## Values of electron affinity, ionisation energy and minimum direct gap for films that contain germanium

The table lists the electron affinity, ionisation energy and minimum direct gap of 9 films that contain germanium, calculated with PBE in GPAW 26.7.0. The crystal structures had been relaxed beforehand with PBEsol.

```
crystal	crystal structure	film	electron affinity (eV)	ionisation energy (eV)	minimum direct gap (eV)
Ge4H(111)	–	13 Å, H-capped, H at the surface	4.031	4.415	0.383
Ge2BiSbTe5(010)	Cm	6.1 Å	3.583	4.266	0.686
GeTe(11-20)	R3m	4.2 Å	3.784	4.311	0.734
Ge2SnTe2Se(11-20)	P3m1	8.4 Å	3.839	4.532	0.773
Si3Ge2Sn(100)	Imm2	8.0 Å, H-capped	3.546	4.427	0.881
MgGeSe3(11-20)	R3c	6.6 Å	4.555	5.805	1.250
Si2GeSnC2(010)	Cm	3.4 Å	3.589	4.891	1.477
Si2GeN4(010)	P2_1/m	5.9 Å	4.477	6.168	1.691
MgGeO3(001)	C2/c	7.6 Å	4.589	6.560	1.996
```

A higher ionisation energy mostly goes with a larger electron affinity. The tendency does not hold for Si2GeSnC2(010) and Ge4H(111): the ionisation energy of Si2GeSnC2(010) is higher (4.891 eV against 4.415 eV), but its electron affinity, 3.589 eV, is smaller than that of Ge4H(111), 4.031 eV. Si3Ge2Sn(100) likewise departs from the trend. With a higher ionisation energy than GeTe(11-20) (4.427 eV against 4.311 eV), it has an electron affinity that is smaller, 3.546 eV against 3.784 eV. Averaged over the 3 crystals that contain tin, the electron affinity is 3.658 eV, against 4.170 eV for the rest. Of the crystals listed, MgGeO3(001) has the largest electron affinity, at 4.589 eV, and Si3Ge2Sn(100) the smallest electron affinity, at 3.546 eV.